### Calculated values of band gaps for crystals that contain oxygen

We calculated the band gaps of 12 crystals that contain oxygen with PBEsol, using Quantum ESPRESSO, and collect the results in the table below. The mean atomic mass is included for reference and is fixed by the formula, independent of the calculations. Band gaps calculated with PBEsol are usually smaller than measured ones.

```json
[
  {"crystal": "Ba2LaRuO6", "structure": "R-3", "mean atomic mass (u)": 61, "band gap (eV)": 0.148},
  {"crystal": "SrCaCd2O4", "structure": "P4/mmm", "mean atomic mass (u)": 52, "band gap (eV)": 0.000},
  {"crystal": "Mg2CuO3", "structure": "Immm", "mean atomic mass (u)": 27, "band gap (eV)": 0.000},
  {"crystal": "TiSnPb2O6", "structure": "I4mm", "mean atomic mass (u)": 68, "band gap (eV)": 2.444},
  {"crystal": "NaLi7O4", "structure": "P-43m", "mean atomic mass (u)": 11, "band gap (eV)": 4.524},
  {"crystal": "ScTiO3", "structure": "R3c", "mean atomic mass (u)": 28, "band gap (eV)": 0.000},
  {"crystal": "VAgSeO5", "structure": "Pbcm", "mean atomic mass (u)": 40, "band gap (eV)": 0.404},
  {"crystal": "TiGeO4", "structure": "P-42_1m", "mean atomic mass (u)": 31, "band gap (eV)": 1.468},
  {"crystal": "BaCaSb4O12", "structure": "P-31m", "mean atomic mass (u)": 48, "band gap (eV)": 2.891},
  {"crystal": "Ca2TiTaO6", "structure": "I4/m", "mean atomic mass (u)": 40, "band gap (eV)": 0.000},
  {"crystal": "MnInO3", "structure": "Cm", "mean atomic mass (u)": 44, "band gap (eV)": 0.000},
  {"crystal": "MgZnCd2O4", "structure": "Cm", "mean atomic mass (u)": 47, "band gap (eV)": 0.376}
]
```

The band gap and the mean atomic mass vary largely independently of one another in the present data.